### Crystals of space group P6/mmm that contain germanium and their net spin moments per atom

The table holds calculated net spin moments per atom. It covers 7 crystals of space group P6/mmm that contain germanium. The calculations used PBE in SIESTA. Mean atomic mass comes from the chemical formula alone, not from the calculations. The calculations describe each crystal but not its preparation. Some of these crystals are purely theoretical.

| crystal | mean atomic mass (u) | net moment per atom (μB) |
|---|---|---|
| YMn6Ge2Sn4 | 79.9 | 0.97 |
| FeGe | 64.2 | 0.70 |
| YMn6Ge6 | 65.7 | 0.91 |
| LuMn6Ge2Sn4 | 86.5 | 0.96 |
| HfMn6Ge2Sn4 | 86.8 | 0.98 |
| ScMn6Ge6 | 62.3 | 0.90 |
| ScMn6Ge2Sn4 | 76.5 | 0.95 |

The net spin moment per atom ranges from 0.70 μB for FeGe to 0.98 μB for HfMn6Ge2Sn4. The mean atomic mass and the net spin moment per atom tend to rise together. A higher mean atomic mass usually comes with a larger net spin moment per atom. An exception: FeGe has a higher mean atomic mass than ScMn6Ge6 (64.2 u against 62.3 u). Its net spin moment per atom is smaller all the same (0.70 μB against 0.90 μB).